# Crystals that contain molybdenum: formation energy and mean nearest-neighbour distance

Using OFR2 as implemented in VASP 6.6.1, we obtain the formation energy and mean nearest-neighbour distance of 16 crystals that contain molybdenum, shown in the table.

| crystal | structure | formation energy (eV/atom) | mean nearest-neighbour distance (Å) |
|---|---|---|---|
| NbMo2 | cubic Laves | 0.102 | 2.7656 |
| NbCrMo | Imma | 0.080 | 2.6422 |
| IrMo7 | Pm-3 | -0.020 | 2.5593 |
| Pd5Mo | P-62m | -0.068 | 2.7225 |
| Ta2WMo | Heusler | -0.138 | 2.7786 |
| V2FeMo | Heusler | -0.140 | 2.5472 |
| WMoSi2Ge2 | Amm2 | -0.173 | 2.6194 |
| Pt5Mo | P-62m | -0.180 | 2.7467 |
| Mo2AsN | Pmm2 | -0.191 | 2.3229 |
| Mo3PC2 | R32 | -0.202 | 2.2428 |
| Al4CuMo | I4/mmm | -0.213 | 2.5731 |
| Mo3Si | Pm-3n | -0.312 | 2.5078 |
| Mo3P2C | R32 | -0.362 | 2.3443 |
| Mo2N | P-31m | -0.404 | 2.0650 |
| Mo2AsP | Pmm2 | -0.458 | 2.4838 |
| HfTi2MoN4 | Pmm2 | -1.566 | 2.1401 |

The mean nearest-neighbour distance ranges from 2.0650 Å for Mo2N to 2.7786 Å for Ta2WMo. In most cases, the crystal with the higher formation energy also has the larger mean nearest-neighbour distance. Compared with Pt5Mo, IrMo7 has a higher formation energy (-0.020 eV/atom against -0.180 eV/atom) but a smaller mean nearest-neighbour distance (2.5593 Å against 2.7467 Å), contrary to the trend.